Using VASP at the PBEsol level, we have calculated the maximum gap near the Fermi level, distance to the site's neighbours and change in volume per atom of 11 point defects in crystals that contain arsenic. The results are collected in the table below.

```json
[
  {"crystal": "Al5GaAs2P4", "crystal structure": "Cm", "defect": "8.33% C", "max. gap near the Fermi level (eV)": 1.375, "mean distance to neighbours (Å)": 2.0019, "change in volume (%)": -2.953},
  {"crystal": "SrCaAsI", "crystal structure": "Pmm2", "defect": "25% Ag, +1% biaxial strain in the (001) plane", "max. gap near the Fermi level (eV)": 0.758, "mean distance to neighbours (Å)": 2.4504, "change in volume (%)": -1.178},
  {"crystal": "Ga2AsP", "crystal structure": "Cm", "defect": "25% Si", "max. gap near the Fermi level (eV)": 0.632, "mean distance to neighbours (Å)": 2.3791, "change in volume (%)": -0.601},
  {"crystal": "Al7Sb6As", "crystal structure": "R3m", "defect": "3.57% Zn", "max. gap near the Fermi level (eV)": 0.361, "mean distance to neighbours (Å)": 2.6049, "change in volume (%)": -0.263},
  {"crystal": "AlGa2SbAs2", "crystal structure": "Cm", "defect": "8.33% Ge", "max. gap near the Fermi level (eV)": 0.484, "mean distance to neighbours (Å)": 2.4288, "change in volume (%)": -0.014},
  {"crystal": "Ga4As3P", "crystal structure": "Pm", "defect": "8.33% Ge", "max. gap near the Fermi level (eV)": 0.547, "mean distance to neighbours (Å)": 2.4097, "change in volume (%)": 0.010},
  {"crystal": "Al3GaAs2P2", "crystal structure": "Pm", "defect": "25% Si", "max. gap near the Fermi level (eV)": 0.633, "mean distance to neighbours (Å)": 2.4192, "change in volume (%)": 0.142},
  {"crystal": "Zn2Sn2AsP3", "crystal structure": "C2", "defect": "8.33% S, −1% biaxial strain in the (010) plane", "max. gap near the Fermi level (eV)": 0.408, "mean distance to neighbours (Å)": 2.5078, "change in volume (%)": 0.665},
  {"crystal": "Al2AsP", "crystal structure": "P-4m2", "defect": "12.5% Te", "max. gap near the Fermi level (eV)": 1.162, "mean distance to neighbours (Å)": 2.6872, "change in volume (%)": 1.072},
  {"crystal": "K2SnAs2S6", "crystal structure": "P-3", "defect": "5.56% Cl", "max. gap near the Fermi level (eV)": 0.892, "mean distance to neighbours (Å)": 2.8029, "change in volume (%)": 2.354},
  {"crystal": "Cs2SiAs2", "crystal structure": "Ibam", "defect": "12.5% Sn", "max. gap near the Fermi level (eV)": 0.602, "mean distance to neighbours (Å)": 2.6307, "change in volume (%)": 3.179}
]
```

On the whole, the data show a positive tendency, with a larger distance to the site's neighbours mostly found alongside a larger change in volume per atom. Comparing Ga4As3P with 8.33% Ge with SrCaAsI with 25% Ag illustrates a departure from the trend. With a change in volume per atom of 0.010 % against -1.178 %, Ga4As3P with 8.33% Ge might be expected to follow the pattern, yet its distance to the site's neighbours of 2.4097 Å is smaller than the 2.4504 Å found for SrCaAsI with 25% Ag.